Calculations with r2SCAN+rVV10 in the unnamed plane-wave code give the distance to the site's neighbours, maximum gap near the Fermi level and change in volume per atom shown here. The set holds 9 point defects in crystals that contain germanium.

```
crystal       crystal structure                      defect  mean distance to neighbours (Å)  max. gap near the Fermi level (eV)  change in volume (%)
Ge2As2Te5                 P-3m1                    12.5% Sb                           3.0247                               0.277                  1.03
GeSe                       Pnma   C-doped, cell of 32 atoms                           1.9447                               0.898                 -0.91
GeO2                       Pbcn  Ni-doped, cell of 24 atoms                           1.8728                               1.559                 -0.70
BaSr2MgGe2O8              P-3m1   P-doped, cell of 28 atoms                           2.1635                               2.909                  4.47
GeS                      P2_1/m                    12.5% Pb                           2.8388                               0.707                  3.46
In4SiGe3O14                R-3m  Sn-doped, cell of 44 atoms                           2.0380                               1.984                  2.12
Si2Ge3Sn                     Cm   P-doped, cell of 36 atoms                           2.3760                               0.292                 -0.85
GeAs2Te4                   R-3m  Cl-doped, cell of 28 atoms                           3.0133                               0.372                  0.36
Ga4GeO8                    C2/m   S-doped, cell of 39 atoms                           2.2893                               2.864                  1.43
```

Of all the crystals here, P-doped BaSr2MgGe2O8 has the largest maximum gap near the Fermi level. Its value is 2.909 eV. The smallest maximum gap near the Fermi level is that of Ge2As2Te5 with 12.5% Sb, 0.277 eV. Maximum gap near the Fermi level and distance to the site's neighbours tend to move in opposite directions. Where the maximum gap near the Fermi level is larger, the distance to the site's neighbours is mostly smaller. Take P-doped BaSr2MgGe2O8 and Ni-doped GeO2. P-doped BaSr2MgGe2O8 has the larger maximum gap near the Fermi level, 2.909 eV against 1.559 eV. But its distance to the site's neighbours is larger, 2.1635 Å against 1.8728 Å. Of the crystals listed, 4 contain oxygen. On average their maximum gap near the Fermi level is 2.329 eV, against 0.509 eV for the rest.